## Crystals of space group Amm2 that contain oxygen: band gap, mean nearest-neighbour distance and formation energy

Using PBEsol in GPAW 26.7.0, we obtained the band gap, mean nearest-neighbour distance and formation energy of 8 crystals of space group Amm2 that contain oxygen. The table shows them. The mean atomic mass comes from the chemical formula, not from the calculations. PBEsol usually underestimates band gaps compared with measurement.

```
crystal        band gap (eV)  mean nearest-neighbour distance (Å)  mean atomic mass (u)  formation energy (eV/atom)
NbMoO5                  0.00                                 1.89                 38.41                       -2.32
ZrGeO3                  2.37                                 1.95                 42.37                       -2.40
CuAgO4                  0.00                                 1.96                 39.24                        0.17
HfGeO3                  2.40                                 1.96                 59.82                       -2.41
Sr3LaTaAl3O12           0.00                                 2.05                 42.78                       -3.06
Hf2NbMoO8               0.00                                 2.09                 56.15                       -2.78
BaSrRu2O6               0.00                                 2.10                 52.31                       -1.78
Cs2CuAuO4               0.68                                 2.13                 73.79                       -0.87
```

The mean nearest-neighbour distance ranges from 1.89 Å for NbMoO5 to 2.13 Å for Cs2CuAuO4. A trend links the two properties. When the mean atomic mass is higher, the mean nearest-neighbour distance is usually larger as well. Compare HfGeO3 with BaSrRu2O6. The mean atomic mass of HfGeO3 is higher, at 59.82 u against 52.31 u. But its mean nearest-neighbour distance is smaller, at 1.96 Å against 2.10 Å.